**The calculated formation energy and net spin moment per atom of a set of crystals of three elements**

Using PBE in VASP, we calculated the formation energy and net spin moment per atom of 7 crystals of three elements, and the results are collected in the table below. Mean atomic masses come straight from the formulae rather than from the calculations.

| crystal | structure | mean atomic mass (u) | formation energy (eV/atom) | net moment per atom (μB) |
|---|---|---|---|---|
| Mn3SnAs | R-3m | 72 | 0.279 | 0.0 |
| Gd3TiC | Pm-3m | 106 | 0.091 | 5.1 |
| Ga2Cd2Co | I4_1/amd | 85 | 0.053 | 0.0 |
| MnCoNi6 | P4/mmm | 58 | -0.051 | 1.1 |
| Al7Co4Cu3 | P3m1 | 44 | -0.094 | 0.2 |
| CoMo3B3 | Cmcm | 54 | -0.510 | 0.0 |
| Hf2CoP2 | P6_3/mmc | 96 | -1.138 | 0.1 |

In this table, the mean atomic mass does not rise or fall in any consistent way with the net spin moment per atom.